For 7 films with (101) faces, the electron affinity, band gap and ionisation energy were calculated in GPAW at the LDA level and are listed below. Before these calculations, all structures were relaxed using PBEsol.

| crystal | crystal structure | film | electron affinity (eV) | band gap (eV) | ionisation energy (eV) |
|---|---|---|---|---|---|
| ZnGa2TeS3(101) | – | 9 Å, Te at the surface | 4.196 | 1.419 | 5.61 |
| ZnGa2S4(101) | – | 9 Å, S at the surface | 4.494 | 1.965 | 6.46 |
| TiO2(101) | I4_1/amd | 14.0 Å | 5.592 | 2.200 | 7.79 |
| ZnGa2S3O(101) | – | 9 Å, O at the surface | 4.535 | 2.230 | 6.77 |
| MgTaNbO6(101) | P-42_1m | 8.4 Å | 5.231 | 2.802 | 8.03 |
| SnF2(101) | P4_12_12 | 8.6 Å | 2.572 | 3.373 | 5.94 |
| Zr4HfO10(101) | I4/m | 8.5 Å | 2.824 | 3.843 | 6.67 |

Where ionisation energy is higher, electron affinity is usually larger too. Against the tendency, MgTaNbO6(101) shows a higher ionisation energy than TiO2(101) (8.03 eV vs. 7.79 eV), while its electron affinity is smaller (5.231 eV vs. 5.592 eV). At the top of the electron affinity range sits TiO2(101) with 5.592 eV. At the bottom is SnF2(101) with 2.572 eV.